I ran SevenNet-l3i5 calculations in SevenNet on 13 crystals of space group R32 to get their Poisson's ratio, longitudinal speed of sound, elastic constant C13 and elastic constant C33. The table gives the results.

| crystal | Poisson's ratio | longitudinal speed of sound (km/s) | C13 (GPa) | C33 (GPa) |
|---|---|---|---|---|
| CdSnO3 | 0.36 | 5.3 | 91.83 | 192.75 |
| Nb3V3As2 | 0.33 | 6.4 | 163.49 | 300.79 |
| HgPbO3 | 0.41 | 3.7 | 74.55 | 124.04 |
| Sc4Se3O3 | 0.38 | 5.5 | 67.78 | 111.05 |
| AlInSe3 | 0.37 | 4.1 | 42.81 | 96.14 |
| YAlO3 | 0.31 | 7.4 | 104.62 | 211.89 |
| PtRu5 | 0.38 | 5.3 | 239.68 | 437.93 |
| NbCrWN3 | 0.35 | 6.1 | 142.61 | 545.67 |
| ScInO3 | 0.33 | 6.8 | 111.71 | 218.83 |
| VMo2N3 | 0.34 | 7.6 | 208.23 | 668.28 |
| CrWMoN3 | 0.32 | 6.8 | 165.32 | 674.00 |
| Sc4S3O3 | 0.34 | 6.7 | 64.78 | 134.33 |
| VW2N3 | 0.34 | 6.2 | 222.57 | 664.83 |

In this set the elastic constant C13 is lowest for AlInSe3 (42.81 GPa) and highest for PtRu5 (239.68 GPa). I see the elastic constant C13 and the elastic constant C33 rising together in most cases: a crystal with a higher elastic constant C13 usually has a higher elastic constant C33. Compare PtRu5 with CrWMoN3: the first has the higher elastic constant C13 (239.68 GPa against 165.32 GPa) and still the lower elastic constant C33 (437.93 GPa against 674.00 GPa). Mean elastic constant C13: 198.10 GPa over the 3 crystals that contain vanadium, 110.57 GPa over the rest.